Crystals that contain selenium: elastic constant C12, volume per atom and elastic constant C11

With UPET 0.3.1, the elastic constant C12, volume per atom and elastic constant C11 were computed at the PET-OMat-S level for 10 crystals that contain selenium, which are collected in the following table.

\begin{tabular}{lrrrr}
\hline
crystal & structure & C12 (GPa) & volume per atom (Å³) & C11 (GPa) \\
\hline
Fe2TeSe & P-3m1 & 63.30 & 17.66 & 132.31 \\
Be4CdSe5 & I-4m2 & 22.35 & 19.48 & 123.75 \\
Cd3PbSe4 & Pm-3m & 29.17 & 25.36 & 101.98 \\
CrAgSe2 & R-3m & 45.45 & 20.18 & 97.37 \\
Ge5Se4S & R-3m & 24.78 & 22.21 & 93.19 \\
NiSe & zinc blende & 83.82 & 18.84 & 90.41 \\
Cu6Te2SeS3 & P3m1 & 63.89 & 20.35 & 79.98 \\
Pb4Te3Se & P4/mmm & 38.62 & 34.16 & 60.66 \\
HgSn2Se3 & P-3m1 & 29.09 & 26.76 & 51.65 \\
HfSe2 & I-42d & -0.08 & 35.29 & 13.62 \\
\hline
\end{tabular}

A tendency is seen for the volume per atom to be smaller where the elastic constant C11 is higher. One deviation is found for Cd3PbSe4 and NiSe. The elastic constant C11 is 101.98 GPa for Cd3PbSe4 and 90.41 GPa for NiSe, while the volume per atom is 25.36 Å³ and 18.84 Å³, so the volume per atom of Cd3PbSe4 is larger despite its higher elastic constant C11.